# Notes on volume per atom, effective hole mass and formation energy in crystals of four elements

Table of volume per atom, effective hole mass and formation energy, calculated with r2SCAN+D3(BJ) in VASP, covering 7 crystals of four elements.

```
crystal           volume per atom (Å³)  hole mass (mₑ)  formation energy (eV/atom)
ZrSnSeS3 (P3m1)                  23.63            0.34                      −1.180
ZrHfSnSe6 (P3m1)                 25.67            0.30                      −1.192
Cs2AgAuO2 (Amm2)                 29.49            0.61                      −0.885
Bi3SbTe4Se2 (Pm)                 32.49            0.17                      −0.306
W3MoTe4Se4 (Cm)                  23.26            1.16                      −0.380
K2Hg3Ge2S8 (C2)                  25.70            0.79                      −0.706
W2SnSe2S4 (Cm)                   20.57            0.93                      −0.520
```

In crystals whose effective hole mass is larger, the volume per atom is mostly smaller. The trend fails for Cs2AgAuO2 and ZrHfSnSe6. Although the effective hole mass of Cs2AgAuO2 is larger (0.61 mₑ, against 0.30 mₑ), its volume per atom is larger, at 29.49 Å³ against 25.67 Å³. The same happens with K2Hg3Ge2S8 against ZrSnSeS3. K2Hg3Ge2S8 shows the larger effective hole mass, 0.79 mₑ to 0.34 mₑ, while its volume per atom of 25.70 Å³ is larger than the 23.63 Å³ of ZrSnSeS3. Of all entries, W3MoTe4Se4 shows the largest effective hole mass (1.16 mₑ) and Bi3SbTe4Se2 the smallest (0.17 mₑ).